Mean nearest-neighbour distance and density of crystals that contain manganese

This table reports the mean nearest-neighbour distance and density of 10 crystals that contain manganese, calculated with r2SCAN using VASP. Unlike the other columns, the mean atomic mass comes from the formula alone, not from the calculations.

```
crystal              mean atomic mass (u)  mean nearest-neighbour distance (Å)  density (g/cm³)
MnO (rock salt)                     35.47                               2.2260             5.34
Mn2CdO4 (I4_1/a)                    40.90                               1.9615             5.68
MnFeCo2Ni4 (Pmm2)                   57.93                               2.4768             8.68
Mn3CrGa2 (Amm2)                     59.38                               2.4061             8.52
MnNi6Sn (P4/mmm)                    65.73                               2.5221             9.17
MnCr3GaSn (P4mm)                    66.56                               2.4849             8.52
Mn4Co8PbSb3 (Pm-3m)                 78.98                               2.5704             9.74
TiMnAlPt (F-43m)                    81.22                               2.6053             9.91
MnCdSe2 (R3m)                       81.32                               2.5755             4.95
MnFeNi3Pt3 (P-4m2)                 109.01                               2.5830            13.86
```

Among these crystals, TiMnAlPt has the largest mean nearest-neighbour distance, 2.6053 Å, and Mn2CdO4 the smallest mean nearest-neighbour distance, 1.9615 Å. Crystals with a higher mean atomic mass tend to have a larger mean nearest-neighbour distance as well. This does not hold for Mn2CdO4 compared with MnO. With a higher mean atomic mass, 40.90 u versus 35.47 u, Mn2CdO4 nonetheless has a smaller mean nearest-neighbour distance, 1.9615 Å versus 2.2260 Å.